# Calculated band gap and lattice parameter a across crystals of space group R3m that contain nitrogen

Calculations with LDA in ABINIT supply the band gap and lattice parameter a of 6 crystals of space group R3m that contain nitrogen, which the following table sets side by side.

\begin{tabular}{lrr}
\hline
crystal & band gap (eV) & a (Å) \\
\hline
Al2PN & 0.00 & 3.412 \\
InAlN2 & 1.02 & 3.268 \\
ScAlN2 & 2.67 & 3.212 \\
GaAlN2 & 2.84 & 3.107 \\
AlBN2 & 2.87 & 2.816 \\
BN & 3.98 & 2.489 \\
\hline
\end{tabular}

The two orders mirror each other exactly: first in lattice parameter a means last in band gap. Between BN, at 2.489 Å, and Al2PN, at 3.412 Å, lie the lattice parameters a of all the other crystals.